The table lists the work function and density of states near the Fermi level of 8 films that contain ruthenium. The values were calculated with PBEsol in CP2K 2026.2. Before the calculations, all structures were relaxed with r2SCAN.

```
crystal,crystal structure,film,work function (eV),DOS within 0.2 eV of the Fermi level (states/eV per atom)
PdRuSiGe(100),P2_1,9.6 Å,4.405,0.37
TiRu(110),CsCl type,17.2 Å,4.650,0.50
RuRe3(100),Imm2,6.8 Å,4.719,0.69
VRu(110),CsCl type,8.4 Å,4.916,1.05
PtRu(11-20),WC type,8.2 Å,5.134,1.42
NiRuSiGe(001),P2_1,4.6 Å,4.673,0.43
Al4CoNiRu2(100),I4/mmm,6.2 Å,5.105,0.83
NiRu(110),P4/mmm,7.3 Å,5.158,1.71
```

The density of states near the Fermi level ranges from 0.37 states/eV per atom for PdRuSiGe(100) to 1.71 states/eV per atom for NiRu(110). The work function and the density of states near the Fermi level tend to rise together. A larger work function usually goes with a higher density of states near the Fermi level. NiRuSiGe(001) and TiRu(110) are an exception. NiRuSiGe(001) has the larger work function (4.673 eV against 4.650 eV). Yet its density of states near the Fermi level is lower, at 0.43 states/eV per atom against 0.50 states/eV per atom. PtRu(11-20) and Al4CoNiRu2(100) have nearly the same work function, 5.134 eV and 5.105 eV. Their density of states near the Fermi level differs clearly, at 1.42 states/eV per atom and 0.83 states/eV per atom.